For 9 crystals of the CsCl type that contain niobium, the density and lattice parameter a were computed with PET-OMAD-S, using UPET 0.3.1. The results are given in the table. The mean atomic mass in the table is not a result of the calculations. It follows directly from the formula.

| crystal | density (g/cm³) | mean atomic mass (u) | a (Å) |
|---|---|---|---|
| YNb | 6.73 | 90.91 | 3.553 |
| NbPt | 14.45 | 143.99 | 3.211 |
| NbAg | 9.57 | 100.39 | 3.265 |
| TaNb | 12.91 | 136.93 | 3.278 |
| TiNb | 6.97 | 70.39 | 3.224 |
| NbW | 13.90 | 138.37 | 3.210 |
| NbMo | 9.62 | 94.43 | 3.194 |
| HfNb | 11.73 | 135.70 | 3.374 |
| NbCu | 8.80 | 78.23 | 3.091 |

In this table there is no clear relation between the lattice parameter a and the density. YNb has the largest lattice parameter a in the table (3.553 Å), and NbCu the smallest (3.091 Å).